Computed band gap and mean nearest-neighbour distance for single layers that contain sulfur

For 15 single layers that contain sulfur, the band gap and mean nearest-neighbour distance were calculated with LAK using VASP, and the results are collected below.

```
crystal       band gap (eV)  mean nearest-neighbour distance (Å)
Pb2SeS                  2.1                                2.735
Sc2TeSeS                1.6                                2.681
ZrSeS                   1.4                                2.633
SrBiS2F                 1.4                                2.576
Pt2SnSe4S2              2.1                                2.489
InS                     2.2                                2.551
ScSbTe2S                1.3                                2.847
Pt2SnTeSe3S2            1.8                                2.508
AlS                     2.3                                2.311
Sc2Ge2S5                1.6                                2.633
Bi2TeSeS                1.6                                2.944
GaS                     3.0                                2.356
Pt2SnTe3SeS2            1.5                                2.551
BiSbTe2S                1.0                                2.981
Sn2SeS3                 1.7                                2.607
```

The largest mean nearest-neighbour distance in the table belongs to BiSbTe2S (2.981 Å), the smallest mean nearest-neighbour distance to AlS (2.311 Å). A larger band gap mostly goes with a smaller mean nearest-neighbour distance, though not in every case. Pb2SeS runs against this trend: its band gap is larger than that of Pt2SnTe3SeS2 (2.1 eV against 1.5 eV), yet its mean nearest-neighbour distance is larger (2.735 Å against 2.551 Å).